Net spin moment per atom and density of states near the Fermi level of crystals that contain manganese

Below are net spin moment per atom and density of states near the Fermi level of 13 crystals that contain manganese. None of the values is measured. They were computed in FLEUR with WC. Structure relaxation used a different method: PBEsol.

```
crystal	net moment per atom (μB)	DOS within 0.2 eV of the Fermi level (states/eV per atom)
MnCrB8 (P2/m)	0.06	0.208
MnCr3S4 (P2/m)	1.25	0.793
Mn6ZnInC2 (P4/mmm)	0.97	0.955
MnNi2Sb (Heusler)	0.96	0.553
MnFeSO (R3m)	1.76	0.865
MnFeCo3Ni3 (P4mm)	1.26	1.233
MnAlNi2 (Heusler)	1.00	0.675
Mn3Zn2Au (Cmmm)	1.62	0.856
MnWB8 (P2/m)	0.06	0.147
MnFeCo (I4mm)	1.99	1.190
LaMn2Ag3 (P6/mmm)	1.19	0.817
Mn2Te3 (R-3c)	0.00	0.743
Mn6ZnGaC2 (P4/mmm)	0.94	0.834
```

At the top of the net spin moment per atom range is MnFeCo, with 1.99 μB. At the bottom is Mn2Te3, with 0.00 μB. The trend is positive. A larger net spin moment per atom usually comes with a higher density of states near the Fermi level. MnCr3S4 goes against this trend. Its net spin moment per atom is larger than that of Mn6ZnInC2, 1.25 μB against 0.97 μB. Yet its density of states near the Fermi level is lower, 0.793 states/eV per atom against 0.955 states/eV per atom.

These are calculated crystals. Some have not been made and exist only on paper. The calculations do not show which can be.